The table lists the electron affinity and mean nearest-neighbour distance of 8 films with (010) faces that contain oxygen, calculated with LDA in VASP 6.6.1.

```
crystal         crystal structure   film  electron affinity (eV)  mean nearest-neighbour distance (Å)
MgZnO2(010)                    Cm  6.5 Å                    3.80                               1.8886
ScInCu2O4(010)               C2/m  4.8 Å                    3.91                               1.8531
Ta2O5(010)                   Cmmm  6.5 Å                    4.06                               1.9169
Mg4CdO5(010)                 Immm  8.6 Å                    3.01                               2.0998
NbAlO4(010)                  Cmmm  6.5 Å                    4.47                               1.8684
LaYSc2O6(010)                  Cm  3.4 Å                    2.59                               2.0061
ZrHfO4(010)                  Pmmn  3.5 Å                    2.77                               1.9705
HfSiO4(010)                  Cmmm  9.7 Å                    6.11                               1.8402
```

A larger mean nearest-neighbour distance tends to go with a smaller electron affinity in this table. Counter to this tendency, the electron affinity of Ta2O5(010) (4.06 eV) is larger than that of MgZnO2(010) (3.80 eV), even though the mean nearest-neighbour distance of Ta2O5(010) is larger (1.9169 Å vs 1.8886 Å).